**Summary of calculated surface energy, electron affinity and minimum direct gap in films that contain gold**

We calculated the surface energy, electron affinity and minimum direct gap of 6 films that contain gold with PBEsol, using VASP, and collect the results here.

| crystal | crystal structure | film | surface energy (J/m²) | electron affinity (eV) | minimum direct gap (eV) |
|---|---|---|---|---|---|
| Li3AuS2(010) | Ibam | 16.9 Å | 0.6 | 2.120 | 1.972 |
| Au2S3(010) | Fdd2 | 3.5 Å | 0.3 | 3.801 | 1.944 |
| InAuTe2(11-20) | P3m1 | 9.1 Å | 0.1 | 4.208 | 0.917 |
| AlAuO2(11-20) | R-3m | 7.2 Å | 1.4 | 3.934 | 0.672 |
| AlAuTe2(11-20) | P3m1 | 6.6 Å | 0.1 | 4.700 | 0.473 |
| AuAsTe2(11-20) | P3m1 | 7.0 Å | 0.1 | 4.481 | 0.182 |

Taking only the 3 crystals that contain tellurium, the mean surface energy is 0.1 J/m². The remaining crystals average 0.8 J/m². Crystals with a larger electron affinity mostly have a lower surface energy, though the trend is not strict. Compare AlAuO2(11-20) and Li3AuS2(010). The electron affinity is larger for AlAuO2(11-20) (3.934 eV against 2.120 eV), but the surface energy of AlAuO2(11-20) is higher (1.4 J/m² against 0.6 J/m²), contrary to the trend.